Computed densities of states near the Fermi level for crystals of two elements

Calculations with PBEsol in FLEUR have now been completed for 14 crystals of two elements, and the table presents the resulting densities of states near the Fermi level. The mean atomic mass is given by the composition and is therefore independent of the calculations reported here.

| crystal | structure | DOS within 0.2 eV of the Fermi level (states/eV per atom) | mean atomic mass (u) |
|---|---|---|---|
| Nb2Mo | Fmmm | 0.842 | 93.9 |
| LaNi5 | P6/mmm | 1.162 | 72.1 |
| Pd2Si | P-62m | 0.224 | 80.3 |
| Ga3Pt2 | P-3m1 | 0.228 | 119.9 |
| Al5Ni2 | I4/mmm | 0.330 | 36.0 |
| MgCd | WC type | 0.307 | 68.4 |
| Co2Ni | I4/mcm | 1.152 | 58.9 |
| AuSn4 | Ccce | 0.442 | 134.4 |
| NiCu3 | Cmmm | 0.526 | 62.3 |
| HfSi | Cmmm | 0.416 | 103.3 |
| NbC2 | P6/mmm | 0.452 | 39.0 |
| Ta5Nb | Pmm2 | 0.990 | 166.3 |
| Hf2Ag | I4/mmm | 0.417 | 155.0 |
| TiW | Pmmn | 1.271 | 115.9 |

The highest density of states near the Fermi level in the table belongs to TiW (1.271 states/eV per atom), the lowest to Pd2Si (0.224 states/eV per atom). The values of density of states near the Fermi level and mean atomic mass do not appear to be related in any systematic way here.